Calculations with PBEsol in VASP provided the density of states near the Fermi level and mean nearest-neighbour distance of 13 films with (101) faces that contain oxygen, which are summarized in the table below.

| crystal | crystal structure | film | DOS within 0.2 eV of the Fermi level (states/eV per atom) | mean nearest-neighbour distance (Å) |
|---|---|---|---|---|
| FeO(101) | P4_2/mmc | 9.7 Å | 0.77 | 1.86 |
| CuO(101) | P4_2/mmc | 10.1 Å | 0.60 | 1.87 |
| Cu3SO2(101) | – | 8 Å, S at the surface | 0.43 | 1.94 |
| Cu3SeO2(101) | – | 8 Å, Se at the surface | 0.45 | 1.97 |
| Ag3NO2(101) | – | 8 Å, N at the surface | 0.42 | 2.04 |
| AgO(101) | P4_2/mmc | 11.1 Å | 0.50 | 2.07 |
| HfWO4(101) | P4/mmm | 11.4 Å | 0.59 | 2.07 |
| TlNi2SO(101) | – | 7 Å, O at the surface | 0.94 | 2.12 |
| Ag3SeO2(101) | – | 8 Å, Se at the surface | 0.37 | 2.13 |
| Sm2TeO2(101) | I4/mmm | 3.8 Å | 3.19 | 2.35 |
| Gd2BiO2(101) | I4/mmm | 3.7 Å | 0.33 | 2.36 |
| Sm2SbO2(101) | I4/mmm | 3.7 Å | 3.38 | 2.38 |
| La2BiO2(101) | I4/mmm | 11.6 Å | 0.13 | 2.50 |

For these crystals, knowing the mean nearest-neighbour distance says little about the density of states near the Fermi level. A similar mean nearest-neighbour distance does not imply a similar density of states near the Fermi level here. For Sm2TeO2(101) the mean nearest-neighbour distance is 2.35 Å and the density of states near the Fermi level 3.19 states/eV per atom, for Gd2BiO2(101) the mean nearest-neighbour distance is 2.36 Å and the density of states near the Fermi level 0.33 states/eV per atom. Among these crystals, Sm2SbO2(101) has the highest density of states near the Fermi level (3.38 states/eV per atom), while La2BiO2(101) has the lowest (0.13 states/eV per atom).